Computed Debye temperature and volume per atom for crystals that contain sulfur

For 11 crystals that contain sulfur, the Debye temperature and volume per atom come from calculations with MACE-MPA-0 in MACE 0.3.16. The table collects them.

| crystal | elastic Debye temperature (K) | volume per atom (Å³) |
|---|---|---|
| MgCdHg2Te3S (Pm) | 158.27 | 33.742 |
| Bi2Sb2Te4SeS (Cm) | 128.66 | 33.523 |
| Cd4Te2SeS (Pm) | 169.32 | 32.118 |
| Pb2SeS (P4/mmm) | 188.21 | 28.829 |
| CdHg4S5 (I-4m2) | 168.16 | 26.974 |
| Mg4TeS3 (Amm2) | 267.12 | 25.906 |
| MgCd2HgS4 (P1) | 202.13 | 25.693 |
| Mg3Zn3TeSe3S2 (Pm) | 254.45 | 25.195 |
| Zn5HgTeS5 (P3m1) | 232.81 | 22.270 |
| KFe2S6 (Fd-3m) | 201.99 | 20.140 |
| Mg2SeS (R-3m) | 445.67 | 19.238 |

The largest volume per atom belongs to MgCdHg2Te3S, at 33.742 Å³. The smallest belongs to Mg2SeS, at 19.238 Å³. In general, a higher Debye temperature goes with a smaller volume per atom. Mg4TeS3 and KFe2S6 go against this. Mg4TeS3 has a higher Debye temperature (267.12 K against 201.99 K), yet its volume per atom is larger (25.906 Å³ against 20.140 Å³). Of the crystals in the table, 6 contain tellurium. They average 28.792 Å³ in volume per atom. The remaining crystals average 24.175 Å³.